### Computed bulk modulus, density and volume per atom for crystals of space group Pm

We used VASP with PBEsol to calculate the bulk modulus, density and volume per atom of 7 crystals of space group Pm. The table shows the values. Mean atomic masses are taken from the formulas, not from the calculations.

\begin{tabular}{lrrrr}
\hline
crystal & bulk modulus (GPa) & density (g/cm³) & volume per atom (Å³) & mean atomic mass (u) \\
\hline
Al2Ga2PN3 & 151.73 & 4.273 & 12.940 & 33 \\
MgZn2CdS4 & 67.23 & 3.845 & 21.360 & 49 \\
Fe2Se3S & 145.12 & 6.930 & 15.202 & 63 \\
Mg2ZnCdTe2O2 & 60.61 & 5.427 & 19.645 & 64 \\
Al2GaInSbAs3 & 60.35 & 4.739 & 25.627 & 73 \\
MgHg3Se4 & 49.75 & 6.909 & 28.300 & 118 \\
Hg4Te2SeS & 47.03 & 7.903 & 30.693 & 146 \\
\hline
\end{tabular}

- At 7.903 g/cm³, the density of Hg4Te2SeS is the highest in the set. The density of MgZn2CdS4 is the lowest, at 3.845 g/cm³.
- Crystals with a higher density mostly have a higher mean atomic mass as well.
- An exception is Fe2Se3S. Its density is higher than that of Al2GaInSbAs3 (6.930 g/cm³ against 4.739 g/cm³), but its mean atomic mass is lower: 63 u against 73 u.
- The lower density of Al2GaInSbAs3 relative to Fe2Se3S comes from the room its atoms take up. Its volume per atom is 25.627 Å³, compared with 15.202 Å³ for Fe2Se3S. This outweighs the higher mean atomic mass of Al2GaInSbAs3.
- The density of Fe2Se3S (6.930 g/cm³) is close to that of MgHg3Se4 (6.909 g/cm³). The mean atomic mass, however, is 63 u for Fe2Se3S and 118 u for MgHg3Se4.
- The mean density is 7.247 g/cm³ over the 3 crystals that contain selenium and 4.571 g/cm³ over the remaining ones.